A table of distance to the site's neighbours, maximum atomic spin moment and change in volume per atom for point defects in crystals that contain rhenium

This table lists the distance to the site's neighbours, maximum atomic spin moment and change in volume per atom of 10 point defects in crystals that contain rhenium. The values were calculated with PBEsol in VASP 6.6.1.

```
crystal     crystal structure                      defect  mean distance to neighbours (Å)  max. spin moment of an atom (μB)  change in volume (%)
AgReO4                 I4_1/a  Mo-doped, cell of 24 atoms                             1.79                               0.1                 -3.12
CsReO4               I4_1/amd  Mo-doped, cell of 24 atoms                             1.77                               0.2                  0.19
Na3Li2ReO6                 C2  Pb-doped, cell of 36 atoms                             2.43                               0.3                  3.50
NaReO4                 I4_1/a                     12.5% N                             1.79                               0.5                  0.28
Fe3Re                P6_3/mmc                    16.7% Cd                             2.58                               0.7                  2.00
Sr2TiReO6               Fm-3m  Ca-doped, cell of 40 atoms                             2.75                               0.9                 -0.41
ReSi                    P2_13  Mn-doped, cell of 32 atoms                             2.68                               1.3                 -0.82
MgTaZnRe                F-43m   V-doped, cell of 32 atoms                             2.77                               1.3                  0.44
Cs2ReCl6                Fm-3m  Se-doped, cell of 36 atoms                             2.30                               2.3                 -0.09
ReW                      Cmmm                    6.25% Mn                             2.69                               2.6                 -0.67
```

The columns for maximum atomic spin moment and distance to the site's neighbours show a trend. The distance to the site's neighbours mostly increases as the maximum atomic spin moment increases. Comparing Se-doped Cs2ReCl6 and Ca-doped Sr2TiReO6 shows an exception. The maximum atomic spin moment is larger for Se-doped Cs2ReCl6 (2.3 μB) than for Ca-doped Sr2TiReO6 (0.9 μB). The distance to the site's neighbours, however, is smaller for Se-doped Cs2ReCl6 (2.30 Å) than for Ca-doped Sr2TiReO6 (2.75 Å). The tendency also fails for ReW with 6.25% Mn and V-doped MgTaZnRe. ReW with 6.25% Mn has a maximum atomic spin moment of 2.6 μB, while V-doped MgTaZnRe has 1.3 μB. So ReW with 6.25% Mn has the larger maximum atomic spin moment. Its distance to the site's neighbours is smaller, though, with 2.69 Å against 2.77 Å for V-doped MgTaZnRe.